Below are the formation energy, mean nearest-neighbour distance and density of 7 crystals that contain chromium, all calculated with PBE using VASP.

| crystal | formation energy (eV/atom) | mean nearest-neighbour distance (Å) | density (g/cm³) |
|---|---|---|---|
| SrCaCr2Bi4 (P4mm) | -0.180 | 3.1190 | 7.53 |
| ZrTi6CrC4 (P-6m2) | -0.569 | 2.2437 | 5.06 |
| ScCr5Sn2C2 (I4/mmm) | -0.020 | 2.1953 | 6.88 |
| Nb4Cr2C3 (P-3m1) | -0.317 | 2.1026 | 7.38 |
| CrAgO2 (R-3m) | -1.355 | 2.0353 | 6.47 |
| Li2CrFeO4 (I-4m2) | -1.774 | 2.0083 | 4.33 |
| CrWO6 (Pmma) | -1.770 | 1.7403 | 4.72 |

Where the formation energy is higher, the mean nearest-neighbour distance is mostly larger too. Against this trend, ScCr5Sn2C2 has a mean nearest-neighbour distance of 2.1953 Å, which is smaller than the 3.1190 Å of SrCaCr2Bi4, although its formation energy of -0.020 eV/atom is higher than the -0.180 eV/atom of SrCaCr2Bi4. In this set, SrCaCr2Bi4 has the largest mean nearest-neighbour distance and CrWO6 the smallest mean nearest-neighbour distance, with values of 3.1190 Å and 1.7403 Å. Whether each of these crystals can actually be made is not something these calculations show, and some exist only on paper.